Calculated density of states near the Fermi level and lattice parameter a of crystals of space group P-6m2 that contain sulfur

The table lists the density of states near the Fermi level and lattice parameter a of 13 crystals of space group P-6m2 that contain sulfur, calculated with LDA in SIESTA 5.4.2.

```
crystal    DOS within 0.2 eV of the Fermi level (states/eV per atom)   a (Å)
TaTeS                                                          1.105  3.3762
VReTe2S2                                                       0.545  3.2579
NbSbS4                                                         0.654  3.4070
AgGaS2                                                         0.378  3.7099
TiReTe2S2                                                      0.829  3.3486
NbSeS                                                          0.902  3.3525
ReMoS4                                                         0.526  3.1160
TaReS4                                                         0.707  3.2249
NbWS4                                                          0.418  3.1981
ReWTe2S2                                                       0.372  3.2391
ReWS4                                                          0.533  3.1158
NbReS4                                                         0.744  3.2289
VReS4                                                          0.820  3.0988
```

Knowing the lattice parameter a of one of these crystals gives little indication of its density of states near the Fermi level. Although their lattice parameter a is almost equal (3.1160 Å for ReMoS4, 3.0988 Å for VReS4), the two crystals differ markedly in density of states near the Fermi level, with 0.526 states/eV per atom and 0.820 states/eV per atom.

The density of states near the Fermi level decreases steadily down the group in the series VReS4 0.820 states/eV per atom, NbReS4 0.744 states/eV per atom, TaReS4 0.707 states/eV per atom. The mean density of states near the Fermi level is 0.441 states/eV per atom for the 3 crystals that contain tungsten and 0.721 states/eV per atom for all other crystals in the table.